Computed net spin moments per atom across crystals of space group C2/m

Below are the net spin moments per atom for 20 crystals of space group C2/m, calculated with r2SCAN as implemented in VASP. Before these calculations, all structures had been relaxed with PBE+U. The mean atomic mass column comes straight from the chemical formula rather than from the calculations.

```
crystal      net moment per atom (μB)  mean atomic mass (u)
Mg2Mn3O5                        0.000                    29
Ba2Mn2CoF10                     0.000                    42
FeCuSe2O8                       0.000                    34
Li6Mn2O7                        0.000                    18
Na5MnF8                         0.000                    23
Ca2VInO6                        0.000                    34
RbLaNiO3                        0.000                    55
LaV4Ag3O12                      0.003                    43
V3CrCuO10                       0.133                    29
Li2Hf2MnF14                     0.158                    36
VCr2InO8                        0.167                    33
Sr2HfCrO6                       0.200                    50
Zn2Cr3CoO8                      0.214                    34
Ba3Nb2FeO9                      0.267                    53
Mg3Mn3CoO8                      0.286                    28
Li2TaFe3O8                      0.357                    35
Cr2Ga2GeO8                      0.461                    34
Na2MnO3                         0.500                    25
Cr4InTlO9                       0.733                    45
Na3Fe2NiO6                      0.917                    28
```

Comparing the mean atomic mass with the net spin moment per atom row by row, no consistent pattern shows up. For the 3 crystals that contain sodium, the mean net spin moment per atom is 0.472 μB. The rest of the table averages 0.175 μB.